Here we have 6 crystals of three elements. For each one the table gives the density, band gap and mean nearest-neighbour distance. These are calculated values, from HISS runs in the unnamed code.

```
crystal      structure  density (g/cm³)  band gap (eV)  mean nearest-neighbour distance (Å)
In6BSb7             R3              5.9          0.909                               2.6165
MgCdGe    half-Heusler              5.3          0.199                               2.7710
Ti4C3N           Pm-3m              5.2          0.000                               2.1318
BaTiS3            P4mm              4.2          0.705                               2.5081
TiSiC2           P-4m2              3.6          2.252                               1.9306
GaIn6As7            R3              5.6          0.919                               2.5611
```

The density and the mean nearest-neighbour distance tend to rise together in this table. A crystal with a higher density will most often have a larger mean nearest-neighbour distance. A few may break the pattern. The trend does not hold for every pair. Compare In6BSb7 with MgCdGe. The density of In6BSb7 is 5.9 g/cm³, that of MgCdGe is 5.3 g/cm³. But the mean nearest-neighbour distance of In6BSb7 is smaller, at 2.6165 Å against 2.7710 Å. In this table, 3 crystals contain titanium. Their mean density is 4.3 g/cm³. The remaining crystals average 5.6 g/cm³.